Table of distance to the site's neighbours and substitution energy for hafnium-doped crystals that contain oxygen

Each row is one of 9 hafnium-doped crystals that contain oxygen. The columns give the distance to the site's neighbours and substitution energy. These are calculated values (PET-OMAD-S, UPET).

| crystal | crystal structure | defect | mean distance to neighbours (Å) | substitution energy (eV) |
|---|---|---|---|---|
| BiVO4 | I4_1/a | Hf-doped, cell of 24 atoms | 1.9772 | -0.891 |
| SiO2 | P4_2/mnm | Hf-doped, cell of 24 atoms | 1.9965 | -0.096 |
| Si3GeO8 | P2/m | Hf-doped, cell of 48 atoms | 2.0040 | -3.667 |
| TiO2 | P4_2/mnm | Hf-doped, cell of 24 atoms | 2.0507 | -1.099 |
| ScTaO4 | Pnc2 | Hf-doped, cell of 24 atoms | 2.0785 | 0.408 |
| BaZrO3 | cubic perovskite | Hf-doped, cell of 40 atoms | 2.0790 | -0.365 |
| Ba2ZrTiO6 | Fm-3m | Hf-doped, cell of 40 atoms | 2.0825 | -0.317 |
| NaPd3O4 | Pm-3n | Hf-doped, cell of 32 atoms | 2.2357 | -6.005 |
| Zr5Ga3O | P6_3/mcm | Hf-doped, cell of 36 atoms | 2.2795 | 0.216 |

The substitution energy does not tell you much about the distance to the site's neighbours here. We see no clear trend. Take the 3 crystals that contain zirconium. On average, their distance to the site's neighbours is 2.1470 Å. The other crystals average 2.0571 Å.

Each defect is neutral. Its energy counts atoms that are exchanged with the pure elements.